**Crystals that contain yttrium: density and volume per atom**

What follows are the calculated density and volume per atom of 7 crystals that contain yttrium. The method was PBE, and the program was the unnamed code. Unlike the other columns, the mean atomic mass is not a calculated value. It is read off the formula.

```json
[
  {"crystal": "YAl7N8", "structure": "Fmm2", "density (g/cm³)": 3.7, "mean atomic mass (u)": 24.36, "volume per atom (Å³)": 10.9},
  {"crystal": "YF5", "structure": "P6/mmm", "density (g/cm³)": 4.3, "mean atomic mass (u)": 30.65, "volume per atom (Å³)": 12.0},
  {"crystal": "Y2Zr", "structure": "antifluorite", "density (g/cm³)": 4.4, "mean atomic mass (u)": 89.68, "volume per atom (Å³)": 34.1},
  {"crystal": "YAl3N4", "structure": "P4/mmm", "density (g/cm³)": 4.5, "mean atomic mass (u)": 28.23, "volume per atom (Å³)": 10.5},
  {"crystal": "Y3F2", "structure": "P-3m1", "density (g/cm³)": 4.5, "mean atomic mass (u)": 60.94, "volume per atom (Å³)": 22.5},
  {"crystal": "YCu2Sb3", "structure": "P6/mmm", "density (g/cm³)": 6.8, "mean atomic mass (u)": 96.88, "volume per atom (Å³)": 23.7},
  {"crystal": "YRh", "structure": "CsCl type", "density (g/cm³)": 7.9, "mean atomic mass (u)": 95.91, "volume per atom (Å³)": 20.3}
]
```

At the top of the volume per atom scale sits Y2Zr, with 34.1 Å³. At the bottom sits YAl3N4, with 10.5 Å³. There is a clear tendency here. The volume per atom is usually larger when the mean atomic mass is higher. YAl3N4 and YAl7N8 break the pattern. The mean atomic mass of YAl3N4, 28.23 u, is higher than the 24.36 u of YAl7N8. Even so, its volume per atom is smaller: 10.5 Å³ against 10.9 Å³.